Band gap, mean nearest-neighbour distance and density across crystals of space group Pm that contain phosphorus

For 10 crystals of space group Pm that contain phosphorus the band gap, mean nearest-neighbour distance and density were computed with AM05, using SIESTA 5.4.2, and the results are listed below.

```
crystal        band gap (eV)  mean nearest-neighbour distance (Å)  density (g/cm³)
SiGe5P8                0.000                                 2.33             3.35
AlGa2InSbP3            0.000                                 2.44             4.30
Cs2PNO6                3.041                                 1.72             2.95
K2PNO6                 2.935                                 1.65             2.05
Al2GaIn5Sb2P6          0.000                                 2.51             4.50
Al2Ga5InSb2P6          0.000                                 2.43             4.22
Ga4SbAsP2              0.291                                 2.43             4.81
In4Sb2AsP              0.000                                 2.66             5.36
Na2PNO6                2.907                                 1.57             2.17
Rb2PNO6                3.000                                 1.68             2.60
```

If you take only the 4 crystals that contain oxygen, their mean band gap is 2.971 eV. For the others it is 0.048 eV. On the whole, the band gap goes down as the mean nearest-neighbour distance goes up: where the mean nearest-neighbour distance is larger, the band gap is usually smaller. Cs2PNO6 and Na2PNO6 are a case where the trend breaks. Although Cs2PNO6 has the larger mean nearest-neighbour distance, at 1.72 Å versus 1.57 Å, its band gap is larger, at 3.041 eV versus 2.907 eV.

With AM05, calculated band gaps tend to come out smaller than the measured ones. These calculations do not show which of the crystals can be made in practice, and some are known only on paper.